### Results for films that contain cadmium: band gap, electron affinity, ionisation energy and mean nearest-neighbour distance

This table lists the band gap, electron affinity, ionisation energy and mean nearest-neighbour distance of 13 films that contain cadmium, calculated with PBEsol in the unnamed code.

| crystal | crystal structure | film | band gap (eV) | electron affinity (eV) | ionisation energy (eV) | mean nearest-neighbour distance (Å) |
|---|---|---|---|---|---|---|
| NaCdSb(010) | Pnma | 4.7 Å | 0.622 | 3.2 | 3.849 | 2.8829 |
| CdTe(11-20) | wurtzite | 4.6 Å | 2.286 | 3.3 | 5.564 | 2.7347 |
| CdHg4Te4Se(11-20) | R3m | 9.1 Å | 0.713 | 4.3 | 5.027 | 2.7148 |
| Cd4HgTe4Se(100) | Imm2 | 4.5 Å | 1.800 | 3.6 | 5.370 | 2.6778 |
| ZnCd4Te4Se(100) | I-4m2 | 4.5 Å | 1.774 | 3.6 | 5.350 | 2.6410 |
| ZnCdHg4Se6(010) | Cm | 12.8 Å | 0.506 | 4.9 | 5.421 | 2.5396 |
| MgCd5SeS5(10-10) | P31m | 18.6 Å | 1.604 | 4.5 | 6.064 | 2.4831 |
| ZnCdSe2(11-20) | R3m | 10.3 Å | 1.437 | 4.2 | 5.660 | 2.4603 |
| CaCdGeP2(11-20) | P6_3mc | 4.0 Å | 0.551 | 3.9 | 4.417 | 2.4346 |
| Mg2Zn2CdS5(11-20) | R3m | 7.9 Å | 2.473 | 3.6 | 6.115 | 2.3288 |
| HfCdO3(11-20) | R3c | 11.0 Å | 2.276 | 4.1 | 6.386 | 2.0476 |
| MgZn2Cd3O6(10-10) | P31m | 5.1 Å | 1.437 | 4.6 | 5.987 | 1.9496 |
| Zn3CdO4(11-20) | P3m1 | 4.9 Å | 1.317 | 4.6 | 5.923 | 1.9200 |

The ionisation energy and the mean nearest-neighbour distance mostly move in opposite directions, so a higher ionisation energy usually means a smaller mean nearest-neighbour distance. CdTe(11-20) and CaCdGeP2(11-20) go against the trend. With 5.564 eV against 4.417 eV, CdTe(11-20) has the higher ionisation energy, yet its mean nearest-neighbour distance of 2.7347 Å is larger than the 2.4346 Å of CaCdGeP2(11-20). Compare MgCd5SeS5(10-10) and MgZn2Cd3O6(10-10): almost the same ionisation energy, at 6.064 eV and 5.987 eV, but a mean nearest-neighbour distance of 2.4831 Å against 1.9496 Å.